## Calculated change in volume per atom and distance to the site's neighbours of point defects in crystals that contain nickel

Below you will find 9 point defects in crystals that contain nickel, each with its change in volume per atom and distance to the site's neighbours. These numbers were calculated, not measured: the method is PBEsol, and the program is VASP.

| crystal | crystal structure | defect | change in volume (%) | mean distance to neighbours (Å) |
|---|---|---|---|---|
| ZrNi2 | cubic Laves | 12.5% Sc | -0.31 | 2.875 |
| Cd3Ni | Cu3Au type | 4.17% Au | -0.64 | 2.870 |
| NbAl2Ni | I-4m2 | Ga-doped, cell of 36 atoms | -0.10 | 2.733 |
| Al4Ni3Pt | Cmmm | Ir-doped, cell of 32 atoms | -0.42 | 2.712 |
| FeCo2Ni | P4/mmm | 25% Al | 0.43 | 2.487 |
| FeCo4Ni3 | P3m1 | 6.25% Ga | -0.83 | 2.468 |
| CeNi2Ge2 | I4/mmm | 10% Ga | 0.20 | 2.399 |
| CoNi3Si8 | Pm-3m | 12.5% Al | 1.12 | 2.371 |
| TiNi2O4 | spinel | 25% Al | -1.88 | 1.811 |

The largest change in volume per atom belongs to CoNi3Si8 with 12.5% Al (1.12 %), and the smallest to TiNi2O4 with 25% Al (-1.88 %). Knowing the distance to the site's neighbours of a crystal here does not tell you much about its change in volume per atom. Averaged over the 3 crystals that contain cobalt, the change in volume per atom is 0.24 %. Over all the others, it is -0.53 %.